### Calculated longitudinal speed of sound, effective electron mass and effective hole mass of crystals of space group P3m1 that contain arsenic

For 10 crystals of space group P3m1 that contain arsenic we give the longitudinal speed of sound, effective electron mass and effective hole mass. All values were computed with r2SCAN using the unnamed code.

| crystal | longitudinal speed of sound (km/s) | electron mass (mₑ) | hole mass (mₑ) |
|---|---|---|---|
| Al3AsP2 | 7.31 | 0.324 | 0.33 |
| Al3As2P | 6.61 | 0.322 | 0.30 |
| Al6SbAs5 | 5.79 | 0.323 | 0.30 |
| Al3SbAs2 | 5.54 | 0.332 | 0.26 |
| AlGa2AsP2 | 6.22 | 0.371 | 0.22 |
| GaAlAs2 | 5.47 | 0.096 | 0.20 |
| Al2GaSbAs2 | 5.20 | 0.077 | 0.19 |
| AlGaBAs3 | 5.84 | 0.119 | 0.17 |
| Ga5InAs6 | 4.85 | 0.043 | 0.14 |
| AlGa2In3As6 | 4.60 | 0.037 | 0.11 |

Crystals with a higher longitudinal speed of sound mostly have a larger effective hole mass as well. AlGa2AsP2 and Al6SbAs5 go against this: AlGa2AsP2 has the higher longitudinal speed of sound (6.22 km/s against 5.79 km/s), yet its effective hole mass is smaller (0.22 mₑ against 0.30 mₑ). AlGaBAs3 and Al3SbAs2 are a further exception. AlGaBAs3 has the higher longitudinal speed of sound (5.84 km/s against 5.54 km/s), yet its effective hole mass of 0.17 mₑ is smaller than that of Al3SbAs2, which is 0.26 mₑ. Calculations of this kind do not show whether all of these crystals can be made, and some exist only on paper.